**Calculated density of states near the Fermi level, surface energy and work function of films that contain molybdenum**

The table lists 11 films that contain molybdenum with their density of states near the Fermi level, surface energy and work function. We calculate all values with PBE in VASP.

| crystal | crystal structure | film | DOS within 0.2 eV of the Fermi level (states/eV per atom) | surface energy (J/m²) | work function (eV) |
|---|---|---|---|---|---|
| TiMo3CN(100) | Imm2 | 8.5 Å | 0.79 | 2.08 | 3.888 |
| WMo6(110) | C2/m | 8.7 Å | 0.94 | 3.02 | 4.317 |
| Nb2Mo3(100) | C2/m | 13.1 Å | 0.76 | 2.87 | 3.981 |
| W2Mo(100) | C2/m | 9.5 Å | 1.01 | 3.61 | 4.047 |
| MoN(10-10) | P6_3/mmc | 12.4 Å | 0.53 | 1.94 | 4.757 |
| MoSiC2(11-20) | P3m1 | 9.4 Å | 0.40 | 1.89 | 4.511 |
| TiMoP2(010) | Imm2 | 5.0 Å | 0.75 | 2.43 | 4.416 |
| MoO2(001) | P4_2/mnm | 8.0 Å | 0.59 | 1.24 | 4.025 |
| Nb2W2Mo(100) | C2/m | 13.2 Å | 0.75 | 3.30 | 4.199 |
| TiMoC(100) | I-4m2 | 8.5 Å | 0.81 | 2.12 | 3.994 |
| W3Mo(010) | Immm | 6.8 Å | 0.91 | 3.24 | 4.778 |

W2Mo(100) has the highest density of states near the Fermi level in the table, at 1.01 states/eV per atom. MoSiC2(11-20) has the lowest, at 0.40 states/eV per atom. Crystals with a higher density of states near the Fermi level mostly have a higher surface energy as well. An exception is TiMoC(100) against Nb2W2Mo(100): TiMoC(100) has the higher density of states near the Fermi level of the two (0.81 states/eV per atom against 0.75 states/eV per atom), yet its surface energy of 2.12 J/m² is lower than that of Nb2W2Mo(100) (3.30 J/m²). The 4 crystals that contain tungsten have a mean density of states near the Fermi level of 0.90 states/eV per atom. The others have a mean of 0.66 states/eV per atom.